## Point defects in crystals that contain zinc and their calculated substitution energy and distance to the site's neighbours

The table below lists the substitution energy and distance to the site's neighbours of 11 point defects in crystals that contain zinc, all of which were calculated with SevenNet-0 in SevenNet.

\begin{tabular}{lrrrr}
\hline
crystal & crystal structure & defect & substitution energy (eV) & mean distance to neighbours (Å) \\
\hline
ZnS & P6\_3mc & As-doped, cell of 48 atoms & 2.8 & 2.55 \\
Ca2ZnP2 & I4/mmm & Na-doped, cell of 25 atoms & 2.1 & 3.02 \\
Mg7ZnO8 & P2/m & F-doped, cell of 32 atoms & 1.5 & 2.23 \\
MgZn4Te5 & R3m & Sb-doped, cell of 30 atoms & 0.9 & 2.63 \\
ZnHgTeSe & R3m & Bi-doped, cell of 28 atoms & 0.7 & 2.81 \\
Ba2ZnAsN & P2\_1/m & Cu-doped, cell of 40 atoms & 0.5 & 1.91 \\
ZnAl2O4 & spinel & Li-doped, cell of 28 atoms & 0.4 & 1.98 \\
ZnCdSe2 & P3m1 & I-doped, cell of 36 atoms & 0.3 & 2.91 \\
ZnInAsSe & R3m & Cd-doped, cell of 28 atoms & 0.0 & 2.71 \\
Zn3CdSeS3 & P3m1 & Al-doped, +3\% biaxial strain in the (0001) plane, cell of 32 atoms & -0.6 & 2.32 \\
Zn2Cd3HgS6 & Cm & Mg-doped, cell of 36 atoms & -1.6 & 2.46 \\
\hline
\end{tabular}

Within this set, the distance to the site's neighbours does not follow the substitution energy in any recognisable way. The largest distance to the site's neighbours in the table belongs to Na-doped Ca2ZnP2 (3.02 Å), and the smallest to Cu-doped Ba2ZnAsN (1.91 Å).